Take 6 crystals with the cubic perovskite structure. Their refractive index at 193 nm and reflectance at 589 nm were worked out with r2SCAN (shifted to the DD-r2SCANH gap) in VASP, and that is what the table shows.

```
crystal  refractive index at 193 nm  reflectance at 589 nm (%)
NaCdF3                          1.4                        1.8
KCdF3                           1.4                        2.3
RbCdF3                          1.4                        2.7
CsCdF3                          1.5                        3.6
CaTiO3                          2.4                       14.7
SrTiO3                          2.0                       15.0
```

The reflectance at 589 nm and the refractive index at 193 nm go the same way on the whole, in that the higher the one, the higher the other, as a rule rather than without fail. The tendency does not hold for every pair. SrTiO3 has the higher reflectance at 589 nm (15.0 % against 14.7 % for CaTiO3), yet its refractive index at 193 nm of 2.0 is lower than that of CaTiO3, at 2.4. Of all the crystals here, the reflectance at 589 nm is highest for SrTiO3 (15.0 %) and lowest for NaCdF3 (1.8 %).